### Crystals that contain bismuth compared by band gap and mean nearest-neighbour distance

Unnamed-code calculations with r2SCAN+D3(BJ) gave the band gap and mean nearest-neighbour distance of the 13 crystals that contain bismuth in the table.

\begin{tabular}{lrrr}
\hline
crystal & structure & band gap (eV) & mean nearest-neighbour distance (Å) \\
\hline
BiI & P6\_3/mmc & 0.000 & 3.1703 \\
BiSb5Te9 & Cm & 0.364 & 3.0293 \\
BiSbTe3 & Cm & 0.495 & 3.0272 \\
Y2Bi2SbCl & P3m1 & 0.000 & 3.0266 \\
Y2Bi2PCl & P3m1 & 0.000 & 2.9227 \\
Bi3SbTe3Se3 & Cm & 0.412 & 2.9122 \\
Bi2TeSeS & R3m & 1.226 & 2.8882 \\
GaBiTeSe2 & R3m & 0.000 & 2.7817 \\
BiBrO & P4/nmm & 2.564 & 2.6065 \\
Bi2S2O & P4/nmm & 1.100 & 2.4966 \\
BiSb2AsS6 & Cm & 1.025 & 2.4549 \\
KTi2BiO6 & C2/m & 2.832 & 1.9687 \\
Li4TaNb2BiO12 & R3 & 2.520 & 1.9408 \\
\hline
\end{tabular}

A larger mean nearest-neighbour distance generally goes with a smaller band gap here, though not in every case. The tendency fails for BiSbTe3 compared with GaBiTeSe2. Its mean nearest-neighbour distance is larger (3.0272 Å against 2.7817 Å), but its band gap is larger (0.495 eV against 0.000 eV). Mean band gap: 2.254 eV for the 4 crystals that contain oxygen, 0.391 eV for the remaining ones.